This entry records lattice parameter a and density of 12 crystals of space group P4/nmm that contain silicon. The values were calculated with SevenNet-0, using SevenNet.

```
crystal,a (Å),density (g/cm³)
ThIr2Si2,4.184,12.7
TaWSi4,3.265,9.2
PdSi,3.383,7.7
TiMnCo4Si2,4.048,7.2
LaRuSi,4.265,6.9
SmZnSi,4.196,6.7
LaFeSi,4.089,6.1
NbSiC,3.248,6.0
YFeSi,4.033,5.4
YMnSi,3.916,5.2
CoNiSi4,3.825,4.9
MnAlSi,3.810,4.4
```

The density ranged from 4.4 g/cm³ for MnAlSi to 12.7 g/cm³ for ThIr2Si2. No clear relation between lattice parameter a and density was found in this table. The lattice parameter a was almost equal for ThIr2Si2 and SmZnSi, at 4.184 Å and 4.196 Å, while the density differed clearly, at 12.7 g/cm³ and 6.7 g/cm³.